**Calculated minimum direct gap, electron affinity and ionisation energy of films with (001) faces**

The table lists the calculated minimum direct gap, electron affinity and ionisation energy of 11 films with (001) faces, obtained at the LDA level with CP2K 2026.2. The structures used here had first been relaxed with PBE.

```
crystal       crystal structure             film  minimum direct gap (eV)  electron affinity (eV)  ionisation energy (eV)
MgGeO3(001)                C2/m           11.8 Å                    2.269                     5.0                     7.2
Na2SO4(001)                Fddd            6.2 Å                    4.360                     2.8                     7.2
ScGaO3(001)                C2/m           17.6 Å                    2.337                     4.6                     6.9
ZrTiO4(001)                P2/c            5.2 Å                    2.854                     3.7                     6.5
MgSiO3(001)                C2/m           22.2 Å                    2.429                     4.0                     6.4
ZrO2(001)              I4_1/amd            8.1 Å                    3.189                     3.2                     6.3
AgCl(001)             rock salt           16.8 Å                    1.919                     5.3                     5.9
Si2Ge(001)                 C2/m  4.5 Å, H-capped                    1.885                     3.2                     4.9
Ge(001)                P4_32_12  5.3 Å, H-capped                    1.957                     3.1                     4.9
SiGe6(001)                 C2/m  9.2 Å, H-capped                    0.985                     3.4                     4.2
Sc2AlN3(001)               Immm           18.5 Å                    0.668                     3.1                     3.7
```

No crystal in the table exceeded the minimum direct gap of Na2SO4(001), which came to 4.360 eV, and none fell below the 0.668 eV of Sc2AlN3(001). Crystals with a larger minimum direct gap mostly had a higher ionisation energy as well. Not every pair followed this tendency. ZrO2(001) had the larger minimum direct gap (3.189 eV against 2.269 eV for MgGeO3(001)), yet its ionisation energy was lower: 6.3 eV against 7.2 eV. The mean minimum direct gap was 2.906 eV for the 6 crystals that contain oxygen and 1.483 eV for the remainder.